# Calculated density, minimum optical phonon frequency, net spin moment per atom and band gap for crystals that contain chromium

Listed here are 10 crystals that contain chromium with their density, minimum optical phonon frequency, net spin moment per atom and band gap. These are calculated values, obtained with rVV10 in the unnamed plane-wave code, not measurements.

```
crystal	density (g/cm³)	min. optical phonon at Γ (cm⁻¹)	net moment per atom (μB)	band gap (eV)
CrBr2 (C2/m)	4.32	65.61	1.333	0.303
Cr2SiGeSe6 (R3)	4.92	97.79	0.600	0.708
CrBr3 (R-3)	4.53	70.32	0.750	1.398
Cr2SiGeTe6 (R3)	5.61	73.04	0.600	0.361
CrSe2 (P-3m1)	5.57	135.63	0.740	0.000
CrSBr (Pmmn)	4.03	70.90	1.000	0.369
CrI3 (R-3)	5.26	52.90	0.750	1.079
CrTe2 (P-3m1)	6.38	99.09	0.816	0.000
CrPtS4 (P2/m)	5.65	105.75	0.400	0.000
CrS2 (P-3m1)	3.63	176.84	0.688	0.000
```

The highest minimum optical phonon frequency in the table belongs to CrS2 (176.84 cm⁻¹). The lowest minimum optical phonon frequency belongs to CrI3 (52.90 cm⁻¹). As a rule, crystals with a higher minimum optical phonon frequency have a smaller band gap, though the tendency is not strict. Cr2SiGeSe6 and CrBr2 show an exception. The minimum optical phonon frequency is higher for Cr2SiGeSe6 (97.79 cm⁻¹, against 65.61 cm⁻¹ for CrBr2), yet the band gap of Cr2SiGeSe6 is larger: 0.708 eV against 0.303 eV. For the 3 crystals that contain bromine, the mean minimum optical phonon frequency comes to 68.94 cm⁻¹. The remaining crystals give a mean of 105.86 cm⁻¹. Consider CrS2 176.84 cm⁻¹, CrSe2 135.63 cm⁻¹, CrTe2 99.09 cm⁻¹. Here one element moves down its group while the rest stay the same, and the minimum optical phonon frequency decreases each time. The minimum optical phonon frequency hardly differs between CrBr3 and CrSBr, at 70.32 cm⁻¹ and 70.90 cm⁻¹. Their band gaps, 1.398 eV and 0.369 eV, differ clearly.